## Density of states near the Fermi level and work function for a set of films with (100) faces

This entry covers 10 films with (100) faces. Their density of states near the Fermi level and work function were calculated with PBE, using CP2K 2026.2. Before these calculations, each structure had been relaxed with PBEsol.

| crystal | crystal structure | film | DOS within 0.2 eV of the Fermi level (states/eV per atom) | work function (eV) |
|---|---|---|---|---|
| TiGeSb(100) | P4/nmm | 3.7 Å | 0.85 | 4.4 |
| NiPdSn2(100) | Pmn2_1 | 3.9 Å | 0.79 | 4.4 |
| W3Si5Ge(100) | Fmm2 | 4.6 Å | 0.73 | 4.6 |
| IrWO4(100) | Cmmm | 9.8 Å | 0.58 | 5.4 |
| HfTiSi3Ge(100) | C2 | 6.5 Å | 0.58 | 4.1 |
| ZrHf2Si3(100) | – | 10 Å, Zr at the surface | 0.54 | 2.6 |
| Al2CoNi(100) | Pmma | 8.1 Å | 0.48 | 5.0 |
| Hf2PtSi3(100) | – | 10 Å, Pt at the surface | 0.45 | 4.8 |
| PdPtSiGe(100) | Pmn2_1 | 7.2 Å | 0.39 | 4.7 |
| Zr5C2N3(100) | C2/m | 14.6 Å | 0.25 | 2.6 |

The density of states near the Fermi level is highest for TiGeSb(100), with 0.85 states/eV per atom. It is lowest for Zr5C2N3(100), with 0.25 states/eV per atom. The work function and the density of states near the Fermi level show no clear relation in this table.